# Calculated band gaps, crystals that contain hafnium

Runs in CP2K with rev-vdW-DF2 gave the band gaps of the 20 crystals that contain hafnium listed in the table. The calculations started from structures already relaxed with PBE+D3(BJ). The column for mean atomic mass came from the chemical formula alone, not from any calculation.

| crystal | structure | mean atomic mass (u) | band gap (eV) |
|---|---|---|---|
| Hf2Te2SeS | Pm | 121 | 0.000 |
| Hf2TeSe3 | P3m1 | 120 | 0.000 |
| HfSnTe2Se2 | Pm | 118 | 0.000 |
| ZrHfTe2Se2 | Pm | 114 | 0.000 |
| ZrHfTe2Se2 | P2/m | 114 | 0.000 |
| Hf4Te3S5 | Pm | 105 | 0.000 |
| ZrHf2Se6 | C2/m | 102 | 0.180 |
| Hf4TeSe3S4 | Cm | 101 | 0.275 |
| ZrHfSnSe6 | P3m1 | 96 | 0.208 |
| HfReSeS3 | P3m1 | 90 | 0.000 |
| ZrHfTiSe6 | R3 | 88 | 0.000 |
| Hf2PS2Cl | Pm | 81 | 0.229 |
| HfS2 | CdI2 type | 81 | 0.902 |
| ZrHfSeS3 | Pm | 74 | 0.557 |
| HfTaSn2S8 | P2/m | 71 | 0.000 |
| ZrHfS4 | P-3m1 | 66 | 0.753 |
| ZrHfSnS6 | P3m1 | 65 | 0.767 |
| Zr3Hf4TiS16 | P-3m1 | 65 | 0.446 |
| ZrHf4Ti3S16 | P-3m1 | 61 | 0.217 |
| HfTiN2Cl2 | Pmm2 | 54 | 1.006 |

Mean band gap: 0.111 eV for the 11 crystals that contain selenium, 0.480 eV for the others. Crystals with a larger band gap mostly had a lower mean atomic mass. Hf4TeSe3S4 and HfTaSn2S8 were one exception. Although Hf4TeSe3S4 had the larger band gap (0.275 eV, against 0.000 eV for HfTaSn2S8), its mean atomic mass of 101 u was higher than the 71 u of HfTaSn2S8.

Calculations like these do not tell whether a crystal can be made. Some of the crystals listed exist only on paper.